Calculations with optB86b-vdW in VASP yield the estimated Vickers hardness, elastic constant C11 and elastic constant C12 of the 6 elemental crystals in the table.

| crystal | structure | estimated Vickers hardness (GPa) | C11 (GPa) | C12 (GPa) |
|---|---|---|---|---|
| Sn | diamond | 3.1 | 58 | 29.8 |
| Sn | P6_3/mmc | 3.2 | 71 | 28.3 |
| Ge | P6_3/mmc | 6.1 | 120 | 35.0 |
| Ge | diamond | 6.3 | 102 | 40.2 |
| Si | diamond | 9.4 | 154 | 59.6 |
| C | diamond | 77.7 | 1046 | 130.9 |

In the table, the highest elastic constant C11 belongs to C (1046 GPa) and the lowest elastic constant C11 to Sn (diamond) (58 GPa). On the whole, the elastic constant C11 rises with the estimated Vickers hardness, though not in every case. A counterexample is Ge (diamond), whose estimated Vickers hardness of 6.3 GPa is higher than the 6.1 GPa of Ge (P6_3/mmc), while its elastic constant C11, 102 GPa, is lower than the 120 GPa found for Ge (P6_3/mmc).